### Calculated lattice parameter a and net spin moment per atom of crystals of space group P4mm that contain nickel

We calculate the lattice parameter a and net spin moment per atom of 14 crystals of space group P4mm that contain nickel with PBE, using SIESTA, and collect the results in the table below.

```
crystal      a (Å)  net moment per atom (μB)
Fe3NiPt     2.7067                       1.9
ZnCoNiSn    3.0919                       0.2
CrFeNiPt    2.6220                       0.9
FeCoNi2     2.4837                       1.4
MnFeCo3Ni3  3.5534                       1.5
FeNiPtW     2.7034                       0.8
CoNiCu2     2.5178                       0.5
MnFeNi3Pd3  3.7774                       1.2
TaFeNiPt    2.7799                       0.9
FeNiPtMo    2.6860                       0.9
MnFeNi3Pt3  3.7982                       1.2
CrFeNi2     2.4643                       0.7
MnFeNi2     2.4648                       1.1
Al3CoNiIr   2.9437                       0.1
```

In this table the net spin moment per atom does not follow the lattice parameter a in any clear way.